Calculated effective electron mass and band gap of crystals of space group Cc that contain sulfur

Below are 7 crystals of space group Cc that contain sulfur with their effective electron mass and band gap. The values come from calculations with PBEsol, run in VASP.

| crystal | electron mass (mₑ) | band gap (eV) |
|---|---|---|
| Ag2GeS3 | 0.1 | 0.3 |
| MgAg2GeTeS3 | 0.2 | 0.7 |
| In2Ag2GeS6 | 0.2 | 0.8 |
| AgHgAsS3 | 0.6 | 1.1 |
| GaInTeS2 | 0.2 | 1.6 |
| Na3BSe2S | 1.3 | 2.1 |
| Ca2MgS3 | 0.3 | 3.4 |

The effective electron mass is largest for Na3BSe2S (1.3 mₑ) and smallest for Ag2GeS3 (0.1 mₑ). Where the effective electron mass is larger, the band gap is mostly larger as well.

One exception is AgHgAsS3 against GaInTeS2. AgHgAsS3 has the larger effective electron mass (0.6 mₑ against 0.2 mₑ), but its band gap is smaller: 1.1 eV against 1.6 eV. The 3 crystals that contain germanium have a mean effective electron mass of 0.2 mₑ. The rest average 0.6 mₑ.

These calculations do not tell whether each crystal can be made. Some of them exist only on paper.